## Density of states near the Fermi level and work function of films with (100) faces

Listed here are 13 films with (100) faces with their density of states near the Fermi level and work function. The values come from calculations with PBEsol, run in SIESTA 5.4.2. The crystal structures had been relaxed with r2SCAN before these calculations.

| crystal | crystal structure | film | DOS within 0.2 eV of the Fermi level (states/eV per atom) | work function (eV) |
|---|---|---|---|---|
| Hf4N3(100) | I4/mmm | 11.2 Å | 0.461 | 2.5 |
| SrCu2Sb2(100) | P4/nmm | 9.0 Å | 0.431 | 3.9 |
| LaPd2Sb2(100) | P4/nmm | 4.6 Å | 0.591 | 4.2 |
| ZrAl3(100) | I4/mmm | 10.0 Å | 0.414 | 4.0 |
| HfVSi(100) | P4/nmm | 7.2 Å | 0.913 | 3.8 |
| CrP2(100) | C2/m | 3.5 Å | 0.690 | 4.8 |
| Cu2SiTe3(100) | Imm2 | 6.3 Å | 0.846 | 5.1 |
| RuB2(100) | Pmmn | 7.1 Å | 0.315 | 4.9 |
| HfTiSi3Ge(100) | C2 | 8.6 Å | 0.478 | 4.0 |
| TaMo2(100) | Fmmm | 6.3 Å | 1.366 | 3.4 |
| Lu2Pd2Pb(100) | P4/mbm | 3.8 Å | 0.704 | 3.5 |
| AlCu3Pt4(100) | I4/mmm | 3.9 Å | 0.454 | 5.1 |
| Pd4S(100) | P-42_1c | 10.2 Å | 0.849 | 4.8 |

The work function gives little guide to the density of states near the Fermi level here. Between RuB2(100), at 0.315 states/eV per atom, and TaMo2(100), at 1.366 states/eV per atom, lie all other densities of states near the Fermi level of the table.